Calculated minimum direct gap and formation energy: crystals that contain chlorine

The table lists minimum direct gap and formation energy for 9 crystals that contain chlorine, calculated with r2SCAN in GPAW 26.7.0.

```
crystal,minimum direct gap (eV),formation energy (eV/atom)
CsInCl2 (Cmcm),1.73,-1.5545
K2PdCl4 (P4/mmm),1.78,-1.6193
Na2Zr3Cl8 (R3m),0.68,-1.9216
YTeCl (P6_3mc),2.53,-2.0162
Na3BrCl2 (I4/mmm),5.52,-2.0211
K5Br2Cl3 (C2/m),5.28,-2.1737
RbK2ScCl6 (Fm-3m),4.62,-2.2817
K2LiLuCl6 (R-3m),5.74,-2.3551
Cs2Sr2BrCl5 (I4/mmm),5.42,-2.5825
```

Formation energy and minimum direct gap tend to move in opposite directions: where formation energy is higher, minimum direct gap is mostly smaller. Compare Na3BrCl2 and RbK2ScCl6: formation energy -2.0211 eV/atom against -2.2817 eV/atom, minimum direct gap 5.52 eV against 4.62 eV. Here the higher formation energy comes with a minimum direct gap that is larger. Although YTeCl and Na3BrCl2 are nearly equal in formation energy, at -2.0162 eV/atom and -2.0211 eV/atom, their minimum direct gap differs clearly, at 2.53 eV and 5.52 eV. Of the crystals listed, CsInCl2 has the highest formation energy and Cs2Sr2BrCl5 the lowest.